The table brings together 10 crystals of space group P2 that contain oxygen and their Young's modulus, Debye temperature, longitudinal speed of sound and mean nearest-neighbour distance, every figure the result of a calculation with MACE-MPA-0+D3(BJ), run in MACE 0.3.16.

```
crystal,Young's modulus (GPa),elastic Debye temperature (K),longitudinal speed of sound (km/s),mean nearest-neighbour distance (Å)
K3Na3Sb2O8,55,310.33,4.71,2.18
K5NaSb2O8,69,347.60,4.92,2.21
LuYTa2O8,163,390.60,5.04,1.98
KNa5Sb2O8,98,427.34,5.39,2.14
La2TaNbO8,152,404.68,5.63,2.01
Hf2TiSnO8,127,370.63,5.86,2.01
ScTa2InO8,180,438.65,5.91,1.97
Y2TaNbO8,170,456.30,6.05,1.99
Sc2TaNbO8,177,498.48,6.65,1.96
TaNbAl2O8,232,582.08,7.14,1.90
```

Of all the crystals here, K5NaSb2O8 has the largest mean nearest-neighbour distance, at 2.21 Å, and TaNbAl2O8 the smallest mean nearest-neighbour distance, at 1.90 Å. As a loose trend, the mean nearest-neighbour distance is smaller in those crystals whose Young's modulus is higher.

The comparison of K5NaSb2O8 with K3Na3Sb2O8 goes against the trend. With 69 GPa to 55 GPa, K5NaSb2O8 has the higher Young's modulus, but with 2.21 Å to 2.18 Å, its mean nearest-neighbour distance is the larger of the two. The series Sc2TaNbO8 1.96 Å, Y2TaNbO8 1.99 Å, La2TaNbO8 2.01 Å shows the mean nearest-neighbour distance increasing steadily as one element is swapped for the next one down its group. It is worth remembering that such calculations say nothing about whether every one of these crystals can be synthesised. Some are known only as predictions.